### Calculated outward shift of the neighbours, maximum shift of a host atom and defect formation energy for nitrogen vacancies in crystals that contain nitrogen

The table below lists the outward shift of the neighbours, maximum shift of a host atom and defect formation energy of 9 nitrogen vacancies in crystals that contain nitrogen, calculated with PBEsol in the unnamed code.

| crystal | crystal structure | defect | mean outward shift of neighbours (Å) | max. shift of a host atom (Å) | defect formation energy (eV) |
|---|---|---|---|---|---|
| AlGaAsN | P3m1 | N vacancy, cell of 35 atoms | -0.155 | 0.908 | 1.231 |
| WMoN2 | P3m1 | N vacancy (next to 3 Mo and 1 W), cell of 35 atoms | -0.100 | 0.131 | 1.526 |
| ZrHf2N4 | Cmcm | N vacancy (next to 3 Hf and 2 Zr), cell of 41 atoms | 0.100 | 0.117 | 2.714 |
| HfTaNb4N6 | Amm2 | N vacancy (next to 1 Hf, 3 Nb and 2 Ta), cell of 23 atoms | 0.008 | 0.046 | 2.930 |
| Zr2HfTiN4 | P2/m | N vacancy (next to 1 Hf, 2 Ti and 3 Zr), cell of 31 atoms | 0.077 | 0.123 | 3.039 |
| Ta3Nb5N8 | Pm | N vacancy (site 2 of 4), cell of 31 atoms | -0.006 | 0.041 | 3.059 |
| Ga3AlN4 | P3m1 | N vacancy (site 3 of 4), cell of 31 atoms | -0.070 | 0.076 | 3.573 |
| Nb5C2N3 | P-6m2 | N vacancy (site 2 of 2), cell of 39 atoms | 0.024 | 0.024 | 4.431 |
| Sc5N4 | R-3m | N vacancy (site 1 of 2), cell of 35 atoms | 0.064 | 0.079 | 4.614 |

In most cases, the crystals with the higher defect formation energy showed the smaller maximum shift of a host atom. The N vacancy in Sc5N4 and the N vacancy in Ta3Nb5N8 went against this trend. The N vacancy in Sc5N4 had the higher defect formation energy of the two (4.614 eV against 3.059 eV), yet its maximum shift of a host atom was larger: 0.079 Å against 0.041 Å.

The energies listed were for neutral defects, referenced to the pure elements as the source and sink of atoms.